The values in the following table are elastic constant C11, formation energy, elastic constant C33 and elastic constant C13 for 9 crystals that contain aluminium, all computed with SevenNet-l3i5+D3(BJ) in SevenNet 0.13.0.

| crystal | C11 (GPa) | formation energy (eV/atom) | C33 (GPa) | C13 (GPa) |
|---|---|---|---|---|
| Sc4AlN5 (I4/mmm) | 421 | −1.90 | 413.88 | 121 |
| Sc4AlN5 (R-3m) | 386 | −1.93 | 431.85 | 106 |
| ZnAl2SnO6 (P-3m1) | 287 | −2.17 | 81.08 | 69 |
| YAlN2 (P3m1) | 203 | −1.32 | 244.67 | 107 |
| Zn2AlAgO4 (I-42m) | 162 | −1.63 | 122.95 | 110 |
| ScAlGa2S6 (R3) | 146 | −1.11 | 144.11 | 60 |
| AlGaIn2S6 (R3) | 138 | −0.76 | 117.30 | 50 |
| Al4In4Sb4As3P (R3m) | 84 | −0.17 | 100.42 | 40 |
| AlSbTeSe2 (R3m) | 57 | −0.41 | 44.54 | 25 |

Of all entries, Al4In4Sb4As3P shows the highest formation energy (−0.17 eV/atom) and ZnAl2SnO6 the lowest (−2.17 eV/atom). There is a tendency for the formation energy to go down as the elastic constant C11 goes up, with some exceptions. The tendency does not hold for Sc4AlN5 (I4/mmm) and ZnAl2SnO6. Although Sc4AlN5 (I4/mmm) has the higher elastic constant C11, 421 GPa compared with 287 GPa, its formation energy of −1.90 eV/atom is higher than the −2.17 eV/atom of ZnAl2SnO6. For the 3 entries that contain nitrogen, the mean formation energy is −1.72 eV/atom. The remaining entries give −1.04 eV/atom.